The table lists outward shift of the neighbours and defect formation energy for 9 point defects in crystals that contain germanium. All values were calculated with optB88-vdW in CP2K.

\begin{tabular}{lrrrr}
\hline
crystal & crystal structure & defect & mean outward shift of neighbours (Å) & defect formation energy (eV) \\
\hline
Ge3Bi2Te6 & R3m & Te vacancy (site 2 of 6), cell of 32 atoms & 0.31 & 2.0 \\
GeSb2Te4 & R-3m & Ge vacancy, cell of 27 atoms & -0.08 & 0.7 \\
SiGe4 & C2/m & Ge vacancy (site 4 of 4), cell of 29 atoms & -0.33 & 2.2 \\
SiGe11 & Cm & Ge vacancy (site 3 of 11), cell of 23 atoms & -0.17 & 2.5 \\
GeSnSe2 & Pmc2\_1 & Ge vacancy, cell of 31 atoms & 0.04 & 1.8 \\
Si3Ge4Sn & Pmm2 & Si-on-Sn antisite, cell of 32 atoms & -0.17 & -0.2 \\
GeBi2Te4 & R-3m & Te vacancy (3-fold site), cell of 27 atoms & -0.17 & 1.6 \\
Ge3Sn3N8 & P-6 & N vacancy (next to 2 Ge and 1 Sn), cell of 27 atoms & -0.13 & 1.4 \\
GeSb2Te2Se2 & R3m & Te vacancy (next to 3 Sb), cell of 27 atoms & -0.18 & 1.5 \\
\hline
\end{tabular}

Across these rows, outward shift of the neighbours and defect formation energy vary without a clear pattern. The crystals that contain silicon, 3 of them, have a mean outward shift of the neighbours of −0.22 Å. For those that do not, it is −0.04 Å. The largest outward shift of the neighbours belongs to the Te vacancy in Ge3Bi2Te6 (0.31 Å), and the smallest outward shift of the neighbours to the Ge vacancy in SiGe4 (−0.33 Å).

Neutral defects only. Each energy assumes atoms are exchanged with the pure elements.